The table below covers 14 crystals that contain strontium. Its columns give the density of states near the Fermi level, mean nearest-neighbour distance and formation energy. None of these values was measured. They come from PBEsol calculations in VASP.

```
crystal,DOS within 0.2 eV of the Fermi level (states/eV per atom),mean nearest-neighbour distance (Å),formation energy (eV/atom)
SrCaHfNbO6 (I-4),0.269,2.12,-3.17
Sr2TiCrO6 (Fm-3m),0.351,2.07,-2.91
SrCaHfIrO6 (I-4),0.441,2.10,-2.60
Sr2TiBiO6 (P4/mmm),0.096,2.16,-2.47
Sr2Ti2Sb2OF2 (I4/mmm),0.404,2.41,-2.30
Sr2AlNiO6 (P4/mmm),0.830,2.03,-2.19
SrPdAs (P6_3/mmc),0.713,2.74,-0.96
Sr2TiMoTe6 (P-3m1),0.713,2.90,-0.72
SrTiNi2As2 (R3m),0.348,2.43,-0.71
Sr2AlPd2 (Fdd2),0.535,2.77,-0.64
SrTaNiAs2 (I-4m2),0.858,2.65,-0.63
SrZn2Sb2 (P-3m1),0.043,2.81,-0.46
SrZrAg2Sn2 (R3m),0.199,2.80,-0.34
SrMnPt (Imma),0.775,2.87,-0.25
```

In this table, the density of states near the Fermi level and the formation energy show no clear relation. Of all crystals here, SrTaNiAs2 has the highest density of states near the Fermi level: 0.858 states/eV per atom. SrZn2Sb2 has the lowest density of states near the Fermi level: 0.043 states/eV per atom.